Maximum shift of a host atom and outward shift of the neighbours of point defects in crystals that contain molybdenum

For 12 point defects in crystals that contain molybdenum, the following table gives the maximum shift of a host atom and outward shift of the neighbours as calculated with EAM in LAMMPS.

```
crystal	crystal structure	defect	max. shift of a host atom (Å)	mean outward shift of neighbours (Å)
W7Mo	P-4m2	Mo vacancy, cell of 31 atoms	0.144	-0.01
TiMo6	C2/m	Mo vacancy (next to 8 Mo), cell of 27 atoms	0.084	-0.06
WMo	CsCl type	Mo vacancy, cell of 31 atoms	0.056	-0.05
W3Mo	P2/m	W vacancy (site 2 of 2), cell of 31 atoms	0.078	-0.06
Pt6WMo2	C2/m	Pt vacancy (next to 5 Mo and 7 Pt), cell of 26 atoms	0.085	-0.06
WMo3	P4/mmm	W-on-Mo antisite (next to 4 Mo and 4 W), cell of 32 atoms	0.005	0.00
TaWMo	I4mm	Ta vacancy, cell of 26 atoms	0.048	-0.04
W2Mo3	C2/m	Mo vacancy (site 2 of 2), cell of 24 atoms	0.071	-0.05
TiTaMo4	Amm2	Mo-on-Ta antisite, cell of 36 atoms	0.021	-0.01
TaMo	R-3m	Mo vacancy (next to 6 Mo and 2 Ta), cell of 31 atoms	0.065	-0.06
W2Mo	CdI2 type	W-on-Mo antisite, cell of 27 atoms	0.006	0.00
ZrMo2	I4_1/amd	Mo vacancy, −0.8% biaxial strain in the (001) plane, cell of 23 atoms	0.148	-0.12
```

Looking down the maximum shift of a host atom column, the largest value belongs to the Mo vacancy in ZrMo2 (0.148 Å) and the smallest to the W-on-Mo antisite in WMo3 (0.005 Å). If you sort the crystals by outward shift of the neighbours, the maximum shift of a host atom generally falls as you go, if not at every single step. Not all crystals follow this pattern. The outward shift of the neighbours is larger for the Mo vacancy in W7Mo (−0.01 Å) than for the Mo vacancy in TaMo (−0.06 Å), whereas the maximum shift of a host atom of the Mo vacancy in W7Mo (0.144 Å) is larger than that of the Mo vacancy in TaMo (0.065 Å).